Here are 14 crystals of space group R-3m with their elastic constant C13, shear modulus and mean nearest-neighbour distance, all calculated with MACE-MPA-0 in MACE.

```
crystal      C13 (GPa)  shear modulus (GPa)  mean nearest-neighbour distance (Å)
SrCaBr4             28                  7.8                                 3.12
Co3Pd2              98                 88.0                                 2.56
Ca3Zn2O5            76                 37.4                                 2.29
SrCaCl4             35                 10.9                                 2.94
Sc5PN4              95                116.5                                 2.28
Mg3ZnGe2O8          92                 84.7                                 1.89
Al4Ga3Tl            42                  9.2                                 2.98
Zr4Ti2NbN7         198                125.7                                 2.23
Ag2ICl              29                  5.7                                 2.91
Sc2Al2InN5         100                110.8                                 2.18
Sn8Sb4Br3Cl         25                  9.4                                 3.12
NbMo               142                 72.7                                 2.74
Cs5AuSb2             6                  5.9                                 3.44
YSc2In2N5           81                 93.8                                 2.33
```

Cs5AuSb2 has the lowest elastic constant C13, 6 GPa, and Zr4Ti2NbN7 the highest, 198 GPa. Crystals with a higher shear modulus mostly have a higher elastic constant C13 as well, though not without exception. Against this tendency, Sc5PN4 has a higher shear modulus than NbMo (116.5 GPa against 72.7 GPa) and yet a lower elastic constant C13 (95 GPa against 142 GPa). The mean elastic constant C13 is 118 GPa among the crystals that contain nitrogen (there are 4) and 57 GPa among the others.